For 13 crystals that contain gallium, the maximum atomic spin moments were calculated with PBE, using Quantum ESPRESSO. The results are given in the following table. The mean atomic mass required no calculation of the crystal and was obtained from the formula alone.

| crystal | structure | max. spin moment of an atom (μB) | mean atomic mass (u) |
|---|---|---|---|
| GaFe3O6 | R3 | 3.6 | 33.3 |
| Mn6AlGaC2 | Fm-3m | 1.2 | 45.0 |
| Mn2Al2GaGe | P4mm | 2.0 | 51.0 |
| Ga2FeNi5N2 | I4/mmm | 1.9 | 51.7 |
| Mn2GaSi | Pmn2_1 | 2.4 | 51.9 |
| LuGaFeO4 | R3m | 3.3 | 52.1 |
| V3Ga | Pm-3n | 0.3 | 55.6 |
| Mn3Ga | Fm-3m | 1.3 | 58.6 |
| Zr2GaFe3 | P6_3/mmc | 1.7 | 70.0 |
| GaNi2Ru | Heusler | 0.7 | 72.0 |
| MnGa2Mo | P2_1/m | 2.6 | 72.6 |
| Mn2GaAg4Si | R-3m | 3.9 | 79.9 |
| Ta2GaFe3 | P6_3/mmc | 1.7 | 99.9 |

The maximum atomic spin moment did not follow the mean atomic mass in any recognizable way among these crystals. Although the mean atomic mass of GaNi2Ru, 72.0 u, was close to that of MnGa2Mo, 72.6 u, their maximum atomic spin moment differed markedly, at 0.7 μB and 2.6 μB.